For 12 crystals of space group R3m, the table gives the formation energies as calculated with r2SCAN in GPAW. The column of mean atomic mass is derived from the formula and is not a result of the calculations.

```
crystal	formation energy (eV/atom)	mean atomic mass (u)
WSiC2	0.25	59
Nb2Cd3Sb3P	0.09	102
HgNO3	-0.16	53
RbS3Br	-0.44	52
La2CeIr9	-0.60	179
BaZrNi2Sb2	-0.74	98
SrZrNi2Sb2	-0.76	90
CaZrNi2Sb2	-0.81	82
KTaS3	-1.23	63
MgZnSeS	-1.25	50
Y2HgP2Br2	-1.32	86
CsRbLiInCl6	-1.95	55
```

- The formation energy ranges from -1.95 eV/atom for CsRbLiInCl6 to 0.25 eV/atom for WSiC2.
- In this table, the mean atomic mass and the formation energy show no clear relation.
- The values CaZrNi2Sb2 -0.81 eV/atom, SrZrNi2Sb2 -0.76 eV/atom, BaZrNi2Sb2 -0.74 eV/atom show the formation energy rising at every step down the group.